The values in this table are elastic constant C13 and density for 10 crystals of space group P3m1 that contain selenium, calculated in UPET at the PET-MAD-S 1.6 level. One caveat: whether all of these crystals can be made is not something this kind of calculation answers, and some exist only on paper.

| crystal | C13 (GPa) | density (g/cm³) |
|---|---|---|
| GaCuTeSe | 27 | 5.7 |
| GaInTeSe | 9 | 5.1 |
| Zn2BeSeS2 | 41 | 4.2 |
| Zn5HgTe4Se2 | 28 | 6.0 |
| Zn3Cd3Te4Se2 | 29 | 5.6 |
| MgZn3Te2Se2 | 28 | 4.9 |
| Mg3Zn3Te5Se | 24 | 4.5 |
| MgGeSe2 | 18 | 4.0 |
| Mg2SeS | 34 | 2.7 |
| ZnCdHgSe3 | 35 | 6.3 |

The density does not say much about the elastic constant C13 here. The two do not follow any clear pattern. The mean elastic constant C13 is 31 GPa for the 6 crystals that contain zinc and 22 GPa for all the others.